# Point defects in crystals that contain chlorine: computed gap between filled and empty levels and maximum atomic spin moment

For 8 point defects in crystals that contain chlorine, the gap between filled and empty levels and maximum atomic spin moment were computed with HSE06@PBE in GPAW. The table shows them. The geometries come from a prior relaxation with PBE+D3(BJ).

| crystal | crystal structure | defect | gap between filled and empty levels (eV) | max. spin moment of an atom (μB) |
|---|---|---|---|---|
| BiSCl | Pnma | Sb-doped, cell of 24 atoms | 0.5 | 0.15 |
| SbI3Cl8 | P-1 | 8.33% Se | 0.8 | 0.15 |
| NbS2Cl2 | C2/m | S-on-Cl antisite, cell of 30 atoms | 0.8 | 0.32 |
| Mg2BrCl3 | P3m1 | Cl vacancy (site 3 of 3), cell of 23 atoms | 1.0 | 0.03 |
| MgZnCl4 | C2/m | 25% Ga | 1.0 | 0.34 |
| ZrCl4 | P2/c | Cl vacancy (2-fold site), cell of 29 atoms | 1.2 | 0.32 |
| MgCl2 | R-3m | 6.25% Se, +2% biaxial strain in the (0001) plane | 1.3 | 0.34 |
| MgCdCl4 | C2/m | Sb-doped, cell of 36 atoms | 1.7 | 0.34 |

There is a tendency for the gap between filled and empty levels to be larger in crystals whose maximum atomic spin moment is larger. Not every pair follows the tendency. The S-on-Cl antisite in NbS2Cl2 has a larger maximum atomic spin moment than the Cl vacancy in Mg2BrCl3 (0.32 μB against 0.03 μB), yet its gap between filled and empty levels of 0.8 eV is smaller than the 1.0 eV of the Cl vacancy in Mg2BrCl3.